We ran PBEsol calculations in VASP for 8 crystals of the CsCl type that contain lithium. The table shows the resulting Poisson's ratio, shear modulus and volume per atom.

| crystal | Poisson's ratio | shear modulus (GPa) | volume per atom (Å³) |
|---|---|---|---|
| BaLi | 0.22 | 7 | 40.53 |
| LiGd | 0.25 | 17 | 25.03 |
| SrLi | 0.25 | 8 | 36.70 |
| LiTl | 0.26 | 19 | 19.97 |
| LiSc | 0.27 | 20 | 20.54 |
| LiLa | 0.30 | 11 | 27.67 |
| LiZr | 0.33 | 23 | 18.32 |
| KLi | 0.34 | 2 | 44.54 |

Crystals with a larger volume per atom tend to have a lower shear modulus. The trend is not strict. For LiSc the volume per atom is 20.54 Å³, for LiTl it is 19.97 Å³. So LiSc has the larger volume per atom. But the shear modulus of LiSc (20 GPa) is higher than that of LiTl (19 GPa). KLi has the largest volume per atom in the table, with 44.54 Å³. LiZr has the smallest volume per atom, with 18.32 Å³.